**Lattice parameter a and lattice parameter b for a set of crystals of space group P2/m that contain palladium**

The entries in the table are the lattice parameter a and lattice parameter b of 6 crystals of space group P2/m that contain palladium, computed with PBE in GPAW. The mean atomic mass is simply obtained from the formula, whereas the other values come from the calculations.

| crystal | mean atomic mass (u) | a (Å) | b (Å) |
|---|---|---|---|
| MnFe2Pd3 | 81.0 | 4.620 | 2.786 |
| Co2NiPdO4 | 43.4 | 4.931 | 2.849 |
| Cu2AuPdSn4 | 113.2 | 5.458 | 4.157 |
| TiPd2PtGe2 | 100.2 | 5.912 | 4.035 |
| HfPd2PtGe2 | 121.9 | 6.178 | 4.064 |
| ZrPd2PtGe2 | 107.4 | 6.235 | 4.041 |

- Of the crystals listed, ZrPd2PtGe2 has the largest lattice parameter a, 6.235 Å, and MnFe2Pd3 the smallest, 4.620 Å.
- If the crystals are compared in pairs, the one with the larger lattice parameter a mostly has the higher mean atomic mass too.
- Co2NiPdO4 and MnFe2Pd3 show that the rule can fail. The lattice parameter a is larger for Co2NiPdO4 (4.931 Å) than for MnFe2Pd3 (4.620 Å), whereas the mean atomic mass is lower for Co2NiPdO4 (43.4 u) than for MnFe2Pd3 (81.0 u).